The table lists the lattice parameter c, density of states near the Fermi level, mean nearest-neighbour distance and lattice parameter b of 7 crystals of space group Pnnm that contain tin, calculated with PBEsol in VASP.

| crystal | c (Å) | DOS within 0.2 eV of the Fermi level (states/eV per atom) | mean nearest-neighbour distance (Å) | b (Å) |
|---|---|---|---|---|
| SnC | 3.534 | 0.1 | 1.8636 | 6.253 |
| PtSn2 | 3.395 | 0.5 | 2.6738 | 6.516 |
| CoNiSn2 | 3.850 | 0.6 | 2.5556 | 6.771 |
| CoPdSn2 | 3.927 | 0.6 | 2.6076 | 6.922 |
| CuPdSn2 | 4.106 | 0.4 | 2.6544 | 7.049 |
| CuAgSn2 | 4.296 | 0.3 | 2.6746 | 7.254 |
| CuAuSn2 | 4.309 | 0.3 | 2.6710 | 7.279 |

The lattice parameter b is largest for CuAuSn2 and smallest for SnC, at 7.279 Å and 6.253 Å. In most cases, the crystals with the larger lattice parameter b also have the larger lattice parameter c. Against this tendency, PtSn2 has a larger lattice parameter b than SnC (6.516 Å against 6.253 Å) and yet a smaller lattice parameter c (3.395 Å against 3.534 Å). For the 3 crystals that contain copper, the mean lattice parameter b is 7.194 Å. For the rest it is 6.615 Å.